The table below gives the elastic constant C11, Debye temperature and volume per atom of 6 crystals of two elements, as calculated with SevenNet-0 in SevenNet.

```
crystal  structure  C11 (GPa)  elastic Debye temperature (K)  volume per atom (Å³)
GeSn      wurtzite       57.1                            162                 30.01
ScPt     CsCl type      132.8                            113                 18.10
CoCu       WC type      226.9                            346                 11.43
Co5Cu3        R-3m      236.2                            357                 11.39
CoRh         P-3m1      338.3                            358                 12.74
NiPt        P4/mmm      371.5                            300                 13.38
```

The Debye temperature ranges from 113 K for ScPt to 358 K for CoRh. A tendency can be seen for the Debye temperature to be lower where the volume per atom is larger. This does not hold for GeSn and ScPt. The volume per atom of GeSn is larger (30.01 Å³ against 18.10 Å³), but its Debye temperature is higher, at 162 K against 113 K. Averaged over the 3 crystals that contain cobalt, the Debye temperature comes to 354 K. The other crystals give a mean of 192 K.